**Results for point defects in crystals that contain rubidium: distance to the site's neighbours and maximum atomic spin moment**

Using VASP at the PBE level, I obtained the distance to the site's neighbours and maximum atomic spin moment of 7 point defects in crystals that contain rubidium, as listed below.

| crystal | crystal structure | defect | mean distance to neighbours (Å) | max. spin moment of an atom (μB) |
|---|---|---|---|---|
| Rb2KCrF6 | Fm-3m | In-doped, cell of 40 atoms | 2.087 | 2.8 |
| RbVCl3 | P6_3/mmc | 8.33% S | 2.356 | 2.5 |
| RbHfCuN2 | P-4m2 | Pd-doped, cell of 30 atoms | 2.263 | 0.3 |
| Rb2GeS3 | C2/m | 5.56% N | 1.816 | 0.6 |
| RbNa2BO3 | Pmmn | Si-doped, cell of 28 atoms | 1.640 | 0.1 |
| RbClO3 | R3m | 14.3% Sr | 2.765 | 0.1 |
| RbKAl2Ge2O8 | P3 | 12.5% H | 1.975 | 0.3 |

Among these crystals, the distance to the site's neighbours of RbClO3 with 14.3% Sr is largest, at 2.765 Å, while that of Si-doped RbNa2BO3 is smallest, at 1.640 Å. The distance to the site's neighbours and the maximum atomic spin moment do not appear to be related in any clear way here.